This table covers 10 films with (100) faces. Its columns give the work function and mean nearest-neighbour distance, computed with PBE using CP2K.

```
crystal,crystal structure,film,work function (eV),mean nearest-neighbour distance (Å)
TiNbS4(100),Cmmm,12.5 Å,5.37,2.38
Nb2ReW3(100),–,"10 Å, Re at the surface",4.17,2.67
NiSi(100),Pnma,7.7 Å,4.73,2.29
SnPb2Bi3(100),–,"9 Å, Pb at the surface",4.06,3.14
In2SnBi3(100),–,"9 Å, In at the surface",4.18,3.17
InSn2(100),P2_1,8.9 Å,3.87,3.12
CoNiSi(100),Pnma,9.8 Å,4.28,2.30
Ti2Si3Ge(100),C2,4.2 Å,4.35,2.46
PdSn2Pb2(100),P2/c,12.0 Å,3.94,2.87
Pb6SeS5(100),C2/m,6.4 Å,4.09,2.71
```

In2SnBi3(100) has the largest mean nearest-neighbour distance here, 3.17 Å. NiSi(100) has the smallest, 2.29 Å. Put the mean nearest-neighbour distance next to the work function. Where the mean nearest-neighbour distance is larger, the work function is mostly smaller. Not every pair follows this. For In2SnBi3(100), the mean nearest-neighbour distance is 3.17 Å, above the 2.87 Å of PdSn2Pb2(100). But the work function of In2SnBi3(100) is 4.18 eV, which is larger than the 3.94 eV of PdSn2Pb2(100).